Minimum direct gap, density, volume per atom and formation energy in a set of crystals that contain tungsten

The values in the following table are minimum direct gap, density, volume per atom and formation energy for 6 crystals that contain tungsten, all computed with PBE in VASP.

\begin{tabular}{lrrrr}
\hline
crystal & minimum direct gap (eV) & density (g/cm³) & volume per atom (Å³) & formation energy (eV/atom) \\
\hline
La2WO6 (I-42m) & 4.2 & 6.1 & 16.914 & -2.97 \\
BaSrMgWO6 (F-43m) & 2.9 & 6.6 & 13.299 & -2.74 \\
HfWH2O6 (R-3) & 2.6 & 8.3 & 9.234 & -1.92 \\
HfWO5 (Pc) & 1.1 & 7.4 & 14.204 & -2.66 \\
WO3 (Im-3) & 0.6 & 6.8 & 14.092 & -2.14 \\
WMoO6 (Pmma) & 0.2 & 5.4 & 14.448 & -2.06 \\
\hline
\end{tabular}

Broadly, a higher density comes with a smaller volume per atom in this table, although the pattern is not strict. HfWO5 and BaSrMgWO6 go against this tendency. HfWO5 has the higher density (7.4 g/cm³ against 6.6 g/cm³), yet its volume per atom is larger (14.204 Å³ against 13.299 Å³).

Density is mean atomic mass divided by volume per atom. For HfWO5 the volume per atom is larger than for BaSrMgWO6, but the mean atomic mass is 63.19 u compared with 52.91 u. The heavier atoms are therefore what makes HfWO5 the denser crystal. Of all entries, HfWH2O6 shows the highest density (8.3 g/cm³) and WMoO6 the lowest (5.4 g/cm³).